# Calculated substitution energy, distance to the site's neighbours and maximum gap near the Fermi level for point defects in crystals that contain tin

This table collects calculated values for 9 point defects in crystals that contain tin. The properties shown are substitution energy, distance to the site's neighbours and maximum gap near the Fermi level, and every value comes from r2SCAN+rVV10 calculations in the unnamed code.

| crystal | crystal structure | defect | substitution energy (eV) | mean distance to neighbours (Å) | max. gap near the Fermi level (eV) |
|---|---|---|---|---|---|
| Sr2SnO4 | Cmce | Ga-doped, cell of 28 atoms | 1.643 | 1.9813 | 3.73 |
| SnS2 | CdI2 type | Ag-doped, cell of 27 atoms | 3.011 | 2.5253 | 0.82 |
| GeSnSeS | Pm | Ga-doped, cell of 32 atoms | 0.170 | 2.4666 | 0.61 |
| NaSnP | P6_3mc | Bi-doped, cell of 24 atoms | 1.095 | 2.6708 | 0.53 |
| SnSe2 | CdI2 type | Be-doped, cell of 27 atoms | 2.227 | 2.5472 | 0.47 |
| Ge4SnTe4Se | R3m | P-doped, cell of 30 atoms | 0.545 | 2.4803 | 0.47 |
| Cu2ZnSnS4 | I-4 | Ca-doped, cell of 32 atoms | −1.899 | 2.6485 | 0.27 |
| SnSb2Te4 | R-3m | Bi-doped, cell of 28 atoms | 0.670 | 3.1528 | 0.25 |
| Sn2Sb2Te4S | P-3m1 | Se-doped, cell of 36 atoms | −0.269 | 3.0519 | 0.22 |

The maximum gap near the Fermi level spans a range from 0.22 eV for Se-doped Sn2Sb2Te4S up to 3.73 eV for Ga-doped Sr2SnO4. These are the smallest and largest values in the table. Comparing any two crystals in the table, the one with the larger distance to the site's neighbours will usually have the smaller maximum gap near the Fermi level. This is a general pattern rather than a rule without exceptions. One exception is given by Bi-doped NaSnP and Be-doped SnSe2, with values of distance to the site's neighbours of 2.6708 Å and 2.5472 Å and values of maximum gap near the Fermi level of 0.53 eV and 0.47 eV. Here the crystal with the larger distance to the site's neighbours, Bi-doped NaSnP, has the larger maximum gap near the Fermi level.

The defects here are neutral, and their energies are given for atoms exchanged with the pure elements.